**Calculated volume per atom and density of elemental crystals**

Here are the volume per atom and density I calculated for 12 elemental crystals, using PBE+D3(BJ) as implemented in the unnamed code.

| crystal | volume per atom (Å³) | density (g/cm³) |
|---|---|---|
| Cs (bcc) | 110.3 | 2.00 |
| K (bcc) | 70.3 | 0.92 |
| Te (Fmmm) | 32.9 | 6.43 |
| Se (P2_1/c) | 28.3 | 4.64 |
| Ge (diamond) | 23.1 | 5.21 |
| Se (bcc) | 19.5 | 6.72 |
| F (C2/c) | 17.3 | 1.83 |
| Ag (fcc) | 16.9 | 10.60 |
| Al (Cmcm) | 16.7 | 2.69 |
| Pt (bcc) | 15.3 | 21.16 |
| Cr (P6_3/mmc) | 11.6 | 7.45 |
| Cr (Cmcm) | 11.5 | 7.51 |

The highest density belongs to Pt and the lowest density belongs to K, with values of 21.16 g/cm³ and 0.92 g/cm³. The density tends to move opposite to the volume per atom, in the sense that crystals whose volume per atom is larger mostly have a lower density. An example that does not follow the pattern is Te, whose volume per atom of 32.9 Å³ exceeds the 17.3 Å³ of F, while the density of Te (6.43 g/cm³) is higher than that of F (1.83 g/cm³). Density is the mean atomic mass divided by the volume per atom, so the larger volume per atom of Te is outweighed by its heavier atoms, 127.60 u on average against 19.00 u for F. That is why Te ends up the denser of the two.